Computed transverse speed of sound, longitudinal speed of sound and density across crystals of space group P-4m2

The table below lists the transverse speed of sound, longitudinal speed of sound and density of 9 crystals of space group P-4m2, all calculated with PET-MAD-S 1.6 in UPET.

| crystal | transverse speed of sound (km/s) | longitudinal speed of sound (km/s) | density (g/cm³) |
|---|---|---|---|
| TiSiC2 | 4.80 | 9.17 | 3.55 |
| ScAlN2 | 4.51 | 8.77 | 3.36 |
| AlGa3P4 | 3.64 | 6.25 | 3.68 |
| Nb6AlGa | 2.59 | 5.09 | 7.78 |
| Li2Zn2SbP | 2.98 | 4.84 | 4.52 |
| Ca2CdSe2F2 | 2.53 | 4.62 | 4.60 |
| AlIn5As6 | 2.24 | 4.19 | 5.30 |
| GaInSb2 | 2.08 | 3.70 | 5.57 |
| LiIn3Sb2Te2 | 1.74 | 3.21 | 5.18 |

There is a general tendency for the density to be lower where the transverse speed of sound is higher, with some exceptions. This does not hold for Nb6AlGa and LiIn3Sb2Te2: the transverse speed of sound of Nb6AlGa is higher (2.59 km/s compared with 1.74 km/s), but its density is higher, 7.78 g/cm³ against 5.18 g/cm³. Of all the entries, Nb6AlGa shows the highest density (7.78 g/cm³) and ScAlN2 the lowest (3.36 g/cm³). The 3 crystals that contain gallium have a mean density of 5.68 g/cm³, against 4.42 g/cm³ for the rest.